## Calculated density, mean nearest-neighbour distance and Poisson's ratio of crystals that contain tantalum

The values of density, mean nearest-neighbour distance and Poisson's ratio in this table are calculated, not measured. They come from optB88-vdW runs in SIESTA 5.4.2 for 7 crystals that contain tantalum. The mean atomic mass is given for reference. It follows from the formula alone.

\begin{tabular}{lrrrrr}
\hline
crystal & structure & mean atomic mass (u) & density (g/cm³) & mean nearest-neighbour distance (Å) & Poisson's ratio \\
\hline
CaTaO3 & cubic perovskite & 53.80 & 6.928 & 2.17 & 0.343 \\
TaBiBr8 & P2/m & 102.92 & 5.372 & 2.60 & 0.301 \\
SrTaO3 & cubic perovskite & 63.31 & 7.910 & 2.19 & 0.296 \\
TaNbAs2 & Imm2 & 105.92 & 9.797 & 2.64 & 0.275 \\
TiTaN2 & Imm2 & 64.21 & 10.223 & 2.19 & 0.234 \\
KTaO3 & cubic perovskite & 53.61 & 6.878 & 2.17 & 0.229 \\
TaS2 & CdI2 type & 81.69 & 6.980 & 2.48 & 0.221 \\
\hline
\end{tabular}

A higher mean atomic mass usually goes with a larger mean nearest-neighbour distance here. This is a tendency, not a strict rule.